### Results for point defects in crystals that contain tellurium: maximum atomic spin moment and maximum gap near the Fermi level

The table below lists the maximum atomic spin moment and maximum gap near the Fermi level of 14 point defects in crystals that contain tellurium. All values were calculated with HSEsol in VASP. Before these calculations, the crystal structures had been relaxed with PBEsol.

```
crystal     crystal structure                                      defect  max. spin moment of an atom (μB)  max. gap near the Fermi level (eV)
Sb4Te2SeS3                  –           Sn-doped, sheet, cell of 40 atoms                             0.176                               0.417
InTlTe5                   I-4  Te vacancy (4-fold site), cell of 27 atoms                             0.000                               0.454
Sb2Te2Se                    –         Sb vacancy, sheet, cell of 34 atoms                             0.205                               0.858
BiSbTe3                     –           Mn-doped, sheet, cell of 20 atoms                             4.197                               0.887
MnTe                   Cmc2_1            N interstitial, cell of 33 atoms                             4.416                               1.081
CrGeTe3                     –                               25% Al, sheet                             3.380                               1.177
CdTe                 wurtzite                Cd vacancy, cell of 35 atoms                             0.162                               1.243
Na6MnTe4               P6_3mc                                    12.5% Sb                             4.380                               1.277
Al6Te2Se3S                  –           Sb-doped, sheet, cell of 36 atoms                             0.293                               1.282
ZnCdTe2                  P3m1                  Bi-doped, cell of 36 atoms                             0.041                               1.435
AlGaTe2                     –           Zn-doped, sheet, cell of 36 atoms                             0.106                               1.605
MgZnTe2                 P-4m2                  Au-doped, cell of 32 atoms                             0.150                               1.651
MgCdTe2                  P3m1                  Bi-doped, cell of 36 atoms                             0.033                               1.713
MgTe                 wurtzite                  Sb-doped, cell of 36 atoms                             0.289                               2.107
```

The largest maximum atomic spin moment in this set belongs to the N interstitial in MnTe (4.416 μB) and the smallest to the Te vacancy in InTlTe5 (0.000 μB). Between the maximum atomic spin moment and the maximum gap near the Fermi level, no consistent trend can be seen here.